**Calculated defect formation energy, outward shift of the neighbours and maximum shift of a host atom for point defects in crystals that contain arsenic**

Listed below are 15 point defects in crystals that contain arsenic together with their defect formation energy, outward shift of the neighbours and maximum shift of a host atom. The values come from PBEsol calculations performed in VASP 6.6.1.

```
crystal       crystal structure                                                                                      defect  defect formation energy (eV)  mean outward shift of neighbours (Å)  max. shift of a host atom (Å)
Al2AsP                       Pm                                                   P vacancy (site 1 of 3), cell of 23 atoms                         3.914                                -0.159                            0.4
Al3In2As5                  Imm2                                                                In vacancy, cell of 29 atoms                         3.376                                -0.378                            0.5
Ga3InAs2P2                 Pmm2  P vacancy (next to 2 Ga and 2 In), +1% biaxial strain in the (001) plane, cell of 31 atoms                         2.682                                -0.179                            0.5
Ga2Rh5As                   Pbam                                                         Rh-on-Ga antisite, cell of 32 atoms                         2.669                                 0.011                            0.1
Ga6AsP2N3                    Cm                                                  Ga vacancy (site 5 of 6), cell of 23 atoms                         2.661                                -0.083                            2.0
AlGa2Sb2As                 Imm2                                        Ga vacancy (next to 2 As and 2 Sb), cell of 29 atoms                         2.308                                -0.288                            0.5
AlGa2As2P                    Pm                                           As-on-Ga antisite (site 3 of 4), cell of 24 atoms                         2.092                                 0.107                            0.1
GaIn3As3P                  Pmm2                                           P-on-In antisite (next to 4 As), cell of 32 atoms                         1.917                                -0.117                            0.2
Nb2AsC                 P6_3/mmc                                                                 C vacancy, cell of 31 atoms                         1.873                                 0.023                            0.0
AlGaInAs3                  P3m1                                                         As-on-In antisite, cell of 24 atoms                         1.420                                 0.006                            0.1
GaIn5As6                   Amm2                                  In vacancy (next to 6 As, 1 Ga and 1 In), cell of 23 atoms                         0.933                                -0.214                            1.0
Al2Ga3Sb3As2               Imm2                                                         Sb-on-As antisite, cell of 30 atoms                         0.428                                 0.140                            0.2
AlGaAsN                    P3m1                                                  Ga vacancy (4-fold site), cell of 31 atoms                        -0.066                                -0.369                            0.4
Ga2In3As5                   R3m                                           Ga-on-In antisite (site 2 of 3), cell of 30 atoms                        -0.268                                -0.135                            0.2
Al2In2AsP3                   Pm                                  Al-on-In antisite (next to 1 As and 3 P), cell of 32 atoms                        -0.763                                -0.135                            0.1
```

Taken as a whole, the entries with a larger maximum shift of a host atom show a smaller outward shift of the neighbours in most cases. One departure concerns the Ga vacancy in Ga6AsP2N3 and the Ga vacancy in AlGaAsN. The maximum shift of a host atom is 2.0 Å for the Ga vacancy in Ga6AsP2N3 and 0.4 Å for the Ga vacancy in AlGaAsN, while the outward shift of the neighbours is -0.083 Å and -0.369 Å respectively, so the outward shift of the neighbours of the Ga vacancy in Ga6AsP2N3 is larger despite the larger maximum shift of a host atom. The outward shifts of the neighbours range from -0.378 Å for the In vacancy in Al3In2As5 to 0.140 Å for the Sb-on-As antisite in Al2Ga3Sb3As2.

The defects are neutral, and their energies refer to atoms exchanged with the pure elements.